Density, mean nearest-neighbour distance and Fermi velocity across crystals that contain niobium

Here are 11 crystals that contain niobium. Their density, mean nearest-neighbour distance and Fermi velocity were calculated with r2SCAN in VASP. Mean atomic masses are from the formulas, not from the runs.

| crystal | density (g/cm³) | mean nearest-neighbour distance (Å) | mean atomic mass (u) | mean Fermi velocity (×10⁵ m/s) |
|---|---|---|---|---|
| ScNbH2 (Pmmm) | 4.971 | 1.9522 | 35 | 3.5 |
| HfNbCN (P-6m2) | 9.178 | 2.1603 | 74 | 6.0 |
| TaNbN2 (P-3m1) | 11.585 | 2.2249 | 75 | 4.4 |
| NbP (zinc blende) | 4.776 | 2.4094 | 62 | 3.1 |
| NbGe (zinc blende) | 5.561 | 2.5227 | 83 | 3.3 |
| NbTeS (R3m) | 5.803 | 2.5877 | 84 | 1.8 |
| TiNbSi2 (Pmmm) | 5.411 | 2.5929 | 49 | 5.0 |
| NbRu (Cmmm) | 10.208 | 2.6469 | 97 | 4.8 |
| YNbCoAu (Amm2) | 9.672 | 2.6549 | 109 | 3.8 |
| NbAlCuPt (F-43m) | 10.466 | 2.6918 | 95 | 4.2 |
| NbAg (P4/nmm) | 9.411 | 2.8275 | 100 | 4.3 |

A higher mean atomic mass usually goes with a higher density. One exception is NbAg. Its mean atomic mass is higher than that of TaNbN2 (100 u vs 75 u), but its density is lower (9.411 g/cm³ vs 11.585 g/cm³).

The reason NbAg comes out less dense than TaNbN2, despite heavier atoms, is its volume per atom of 17.71 Å³ against 10.82 Å³. Since density is mass per atom divided by volume per atom, the extra room outweighs the extra mass. At 11.585 g/cm³, the density of TaNbN2 is the highest here. The density of NbP, 4.776 g/cm³, is the lowest.

Calculations like these don't show whether all of these crystals can be made, and some exist only on paper.